15 crystals that contain titanium were calculated with rigid-ion Morse in LAMMPS 22 Jul 2025. The table gives their transverse speed of sound and longitudinal speed of sound. Mean atomic mass comes from the formula, not from the calculations.

```
crystal             mean atomic mass (u)  transverse speed of sound (km/s)  longitudinal speed of sound (km/s)
TiSiO4 (P2)                        23.32                               3.1                                4.47
Ti2GeSnO8 (P3)                     34.59                               2.5                                5.48
Ba2TiSnO6 (Fm-3m)                  53.72                               3.6                                6.44
Ba2TiSnO6 (P4/mmm)                 53.72                               3.7                                6.49
Li2TiCoO4 (C2/m)                   23.08                               3.3                                6.60
Mg2TiSn3O10 (Cm)                   38.29                               3.8                                7.04
Sr2TiSnO6 (Fm-3m)                  43.78                               4.0                                7.08
Ti2MnNi3O8 (R-3m)                  32.48                               3.9                                7.29
Sr2ZrTiO6 (P4/mcc)                 41.03                               4.3                                7.46
ZrTi3O8 (C222)                     30.23                               3.8                                8.05
SrMgTi2O6 (Fm-3m)                  30.37                               4.8                                8.36
TiO2 (I4_1/amd)                    26.62                               4.5                                8.74
Mg2ZrTiO6 (P4/mmm)                 28.37                               5.0                                8.95
MgTiO3 (R3c)                       24.03                               5.2                                9.27
TiO2 (Pbca)                        26.62                               5.2                                9.33
```

As a rule, the entries with higher transverse speeds of sound also show higher longitudinal speeds of sound. The trend breaks for Sr2TiSnO6 and ZrTi3O8. Although the transverse speed of sound of Sr2TiSnO6 is higher, at 4.0 km/s against 3.8 km/s, its longitudinal speed of sound of 7.08 km/s is lower than the 8.05 km/s of ZrTi3O8. 4 entries contain magnesium. Their transverse speed of sound averages 4.7 km/s, compared with 3.8 km/s for the others.